**Crystals of space group P4/mmm: Debye temperature and elastic constant C13**

The table lists the Debye temperature and elastic constant C13 of 9 crystals of space group P4/mmm. All values were calculated with PBE in the unnamed plane-wave code.

| crystal | elastic Debye temperature (K) | C13 (GPa) |
|---|---|---|
| Ti2MnFe | 504.84 | 98 |
| KLaZr2O6 | 540.00 | 94 |
| SrCaNb2O6 | 533.53 | 88 |
| CaHf2PbO6 | 432.37 | 78 |
| MgZnS2 | 461.27 | 51 |
| YCd4SbO4 | 252.47 | 48 |
| YCd4AsO4 | 287.92 | 47 |
| YCd4PO4 | 309.41 | 47 |
| Li6BiAs | 325.22 | 25 |

There is a tendency for elastic constant C13 and Debye temperature to move in the same direction. Crystals with a higher elastic constant C13 mostly show a higher Debye temperature. Compare YCd4SbO4 with Li6BiAs. The elastic constant C13 is 48 GPa for YCd4SbO4 and 25 GPa for Li6BiAs. The Debye temperature, however, is 252.47 K for YCd4SbO4 and 325.22 K for Li6BiAs, so that of YCd4SbO4 is lower. The mean elastic constant C13 is 47 GPa for the 3 crystals that contain cadmium. It is 72 GPa for all other crystals listed. The elastic constant C13 of Ti2MnFe is the highest in this set, at 98 GPa. At the other end, Li6BiAs has an elastic constant C13 of 25 GPa.